I used SevenNet with SevenNet-0 to calculate the volume per atom, density and formation energy of 15 crystals of space group R-3m. The table collects the results. Unlike the other columns, the mean atomic mass comes from the formula, not from the calculations.

```
crystal     volume per atom (Å³)  density (g/cm³)  formation energy (eV/atom)  mean atomic mass (u)
Zr3HfSe8                   23.71              6.3                      -1.173                  90.3
NaAu4Sb2                   22.82             11.0                      -0.178                 150.6
In4AsP3                    21.71              6.0                      -0.053                  78.4
NaPt4Sb2                   20.75             12.0                      -0.353                 149.5
Zr3HfS8                    20.43              4.8                      -1.387                  59.1
LaAuO2                     19.73              7.7                      -2.234                  92.0
Ni3SnPbS2                  17.36              7.7                      -0.364                  80.9
BaPbF6                     16.67              5.7                      -2.673                  57.3
TiAl4                      16.43              3.1                      -0.144                  31.2
GaIn3H12                   15.23              2.9                       0.223                  26.6
Fe2NiPt                    13.00             11.7                       0.036                  91.4
Co3Ir                      12.18             12.6                       0.059                  92.3
Co2NiRuSi4                 11.55              7.0                      -0.471                  48.7
AlAuO2                     11.52              9.2                      -1.913                  64.0
Zr3HfO8                    11.25              7.1                      -3.359                  48.3
```

No crystal here has a formation energy above that of GaIn3H12 (0.223 eV/atom) or below that of Zr3HfO8 (-3.359 eV/atom). Knowing the formation energy of a crystal in this table tells little about its mean atomic mass. For Zr3HfO8 -3.359 eV/atom, Zr3HfS8 -1.387 eV/atom, Zr3HfSe8 -1.173 eV/atom, I find the formation energy rising with each step down the group.